## A table of density, formation energy and mean nearest-neighbour distance for crystals that contain nitrogen

Calculations with LDA in SIESTA 5.4.2 supply the density, formation energy and mean nearest-neighbour distance of 16 crystals that contain nitrogen, which the following table sets side by side. Unlike the other columns, the mean atomic mass needs no calculation beyond the formula itself.

| crystal | density (g/cm³) | mean atomic mass (u) | formation energy (eV/atom) | mean nearest-neighbour distance (Å) |
|---|---|---|---|---|
| Na3Ga2Tl3N6 (P-6) | 7.07 | 64.7 | 0.10 | 2.05 |
| In3AsPN (P3m1) | 5.71 | 77.4 | -0.07 | 2.37 |
| In4AsN3 (Cm) | 6.63 | 72.0 | -0.14 | 2.22 |
| Pb2NCl (P-4m2) | 7.75 | 116.0 | -0.22 | 2.49 |
| NbRuN (P4/nmm) | 9.39 | 69.3 | -0.22 | 2.04 |
| GaIn4N5 (R3m) | 6.87 | 59.9 | -0.40 | 2.08 |
| Ga2PN (Cm) | 5.06 | 46.1 | -0.49 | 2.05 |
| AlIn3N4 (Cm) | 6.41 | 53.4 | -0.69 | 1.99 |
| Ti2Mo2CN (I-4m2) | 7.13 | 52.3 | -0.84 | 2.01 |
| WMoN2 (P-3m1) | 13.03 | 77.0 | -0.95 | 2.14 |
| AlBN2 (R3m) | 3.41 | 16.5 | -1.54 | 1.64 |
| Sc3Al2InN6 (P3m1) | 4.16 | 32.3 | -1.68 | 1.99 |
| TaNbN2 (C2) | 11.94 | 75.5 | -1.77 | 2.19 |
| Ba3SrBr2N2 (Pm) | 5.41 | 85.9 | -1.77 | 2.83 |
| ZrTiN2 (P4/mmm) | 6.57 | 41.8 | -2.33 | 2.19 |
| YScN2 (C2) | 5.37 | 40.5 | -2.40 | 2.26 |

The largest mean nearest-neighbour distance belongs to Ba3SrBr2N2 (2.83 Å) and the smallest to AlBN2 (1.64 Å). Where the mean nearest-neighbour distance is larger, the mean atomic mass tends to be higher too. With a mean nearest-neighbour distance of 2.26 Å, YScN2 outranks NbRuN at 2.04 Å. Its mean atomic mass, however, comes out lower: 40.5 u for YScN2 against 69.3 u for NbRuN.

Volumes from LDA tend to come out a little smaller than measured, which makes the densities slightly too high.